Calculated formation energy, minimum optical phonon frequency, density and maximum zone-centre phonon frequency without LO shift for crystals of three elements

For this table I ran SevenNet 0.13.0 with SevenNet-l3i5 on 17 crystals of three elements and took their formation energy, minimum optical phonon frequency, density and maximum zone-centre phonon frequency without LO shift from the output.

\begin{tabular}{lrrrrr}
\hline
crystal & structure & formation energy (eV/atom) & min. optical phonon at Γ (cm⁻¹) & density (g/cm³) & max. phonon at Γ, no LO shift (cm⁻¹) \\
\hline
Pt2BC2 & I4/mmm & 0.9494 & -361 & 12.9 & 1237.3 \\
KBrF6 & R-3 & -1.5913 & 14 & 3.1 & 564.5 \\
GePb2C & Cm & 0.9400 & 33 & 8.0 & 454.8 \\
YVSi2 & Pmc2\_1 & -0.4271 & 99 & 4.5 & 423.3 \\
FePd3B2 & Fmm2 & -0.1244 & -164 & 9.7 & 398.7 \\
CoPtSi & P6\_3/mmc & -0.4667 & -123 & 12.4 & 369.4 \\
MgNi4Si & P-6m2 & -0.3079 & -56 & 6.8 & 368.1 \\
CoNiRu & I4mm & 0.1146 & 137 & 10.3 & 346.5 \\
TiAgS2 & R3m & -0.8528 & 11 & 5.2 & 333.4 \\
Fe2BiP & P-6m2 & -0.0538 & 88 & 9.1 & 315.9 \\
MgZn4Se5 & R3m & -0.8166 & 30 & 4.7 & 300.6 \\
Nb2CuPt & P4/mmm & -0.2112 & 102 & 11.4 & 238.2 \\
MnNi2Si & Heusler & -0.3922 & 137 & 7.3 & 233.7 \\
VSbSe4 & Imma & -0.3929 & -112 & 5.3 & 228.9 \\
Sc6GaTe2 & P-62m & -0.7405 & 60 & 4.8 & 215.6 \\
TiCuSb & P6\_3/mmc & -0.1982 & -73 & 7.6 & 199.6 \\
KSnF3 & cubic perovskite & -2.4664 & -113 & 3.4 & 154.0 \\
\hline
\end{tabular}

The density ranges from 3.1 g/cm³ for KBrF6 up to 12.9 g/cm³ for Pt2BC2. I see a general trend: a higher formation energy usually comes with a higher density. An exception I noticed is TiCuSb: its formation energy of −0.1982 eV/atom is above the −0.4667 eV/atom of CoPtSi, but its density, 7.6 g/cm³, is lower than the 12.4 g/cm³ I get for CoPtSi. If I take only the 3 crystals that contain platinum, the density averages 12.2 g/cm³. The others average 6.4 g/cm³. With a formation energy of 0.9494 eV/atom, Pt2BC2 is close to GePb2C at 0.9400 eV/atom. Their densities, though, are 12.9 g/cm³ and 8.0 g/cm³.

The negative numbers among the phonon frequencies are imaginary frequencies, following the usual convention. Where they appear, the structure isn't stable in this form.